Calculations with PBEsol, carried out in VASP, gave the band gap and ionisation energy of 14 films with (100) faces that contain nitrogen shown in the table.

```
crystal         crystal structure    film  band gap (eV)  ionisation energy (eV)
YSc4N5(100)                  C2/m  13.9 Å           0.24                    3.85
AlIn2N3(100)               Cmc2_1   5.1 Å           0.39                    4.88
Sc4AlN5(100)                 I4/m  10.4 Å           0.47                    3.71
GaInN2(100)                Pmn2_1   5.0 Å           0.61                    5.36
In2PN(100)                 Pmn2_1   5.7 Å           0.67                    5.13
Cs2NF(100)                   Imm2   7.4 Å           0.70                    4.04
Al2GaInN4(100)                I-4   4.6 Å           0.82                    4.37
B3P2N(100)                   Imm2   7.5 Å           0.83                    5.63
YSc2InN4(100)              I4/mmm   9.3 Å           0.91                    3.74
MgGeN2(100)                Pna2_1  11.0 Å           1.38                    4.89
AlNO4(100)                   P2_1  11.6 Å           2.00                    7.35
GaAlN2(100)                 P-4m2  14.1 Å           2.07                    5.72
TaNO(100)                    C2/m  12.4 Å           2.19                    6.92
ZnSiN2(100)                Pna2_1   5.2 Å           2.29                    5.61
```

Of the crystals in the table, ZnSiN2(100) had the largest band gap (2.29 eV) and YSc4N5(100) the smallest band gap (0.24 eV). On the whole, the band gap and the ionisation energy rose together: crystals whose band gap was larger mostly also had a higher ionisation energy. For YSc2InN4(100) and GaInN2(100), the relation was reversed: YSc2InN4(100) had the larger band gap (0.91 eV, compared with 0.61 eV), yet its ionisation energy (3.74 eV) was lower than that of GaInN2(100) (5.36 eV). An additional deviation was observed between ZnSiN2(100) and AlNO4(100). Compared with AlNO4(100), ZnSiN2(100) showed a larger band gap (2.29 eV against 2.00 eV), while its ionisation energy was lower (5.61 eV against 7.35 eV). The mean band gap was 0.54 eV among the 3 crystals that contain scandium and 1.27 eV among those that did not.